Here are calculated values for 11 crystals that contain silver, covering minimum direct gap, density and mean nearest-neighbour distance, obtained with LDA using CP2K. The mean atomic mass is included for reference and follows from the formula, not from any calculation.

```
crystal	structure	minimum direct gap (eV)	density (g/cm³)	mean nearest-neighbour distance (Å)	mean atomic mass (u)
AlAgO2	P6_3/mmc	2.7	6.506	1.9440	41.71
Ag3SiP7	P2_1/m	0.3	4.808	2.2588	51.68
GaAgO2	P6_3/mmc	1.9	7.436	2.0055	52.40
GaAgO2	R-3m	1.9	7.436	2.0055	52.40
K2LaAgCl6	Fm-3m	3.4	2.994	2.8386	53.77
AgGaS2	P3m1	1.0	5.586	2.4119	60.43
Mg2GaAgSe4	I-42m	1.1	4.535	2.4664	67.76
LaAgNCl	R3m	2.4	6.403	2.5624	74.06
AgBr	wurtzite	0.7	5.550	2.6311	93.89
Ag2SiTe3	Cmc2_1	0.6	5.976	2.5725	104.44
GaAgTe2	I-42d	0.2	6.113	2.6486	108.20
```

K2LaAgCl6 has the largest mean nearest-neighbour distance in the table at 2.8386 Å, while AlAgO2 has the smallest at 1.9440 Å. On the whole, a larger mean nearest-neighbour distance goes along with a higher mean atomic mass in this set.

This does not hold for K2LaAgCl6 and LaAgNCl: the mean nearest-neighbour distance of K2LaAgCl6 is larger (2.8386 Å compared with 2.5624 Å), but its mean atomic mass is lower, 53.77 u against 74.06 u. LaAgNCl and Ag2SiTe3 are close in mean nearest-neighbour distance (2.5624 Å compared with 2.5725 Å) while their mean atomic mass values, 74.06 u and 104.44 u, are well apart. LDA usually gives volumes slightly smaller than measured, and so densities that are slightly too high.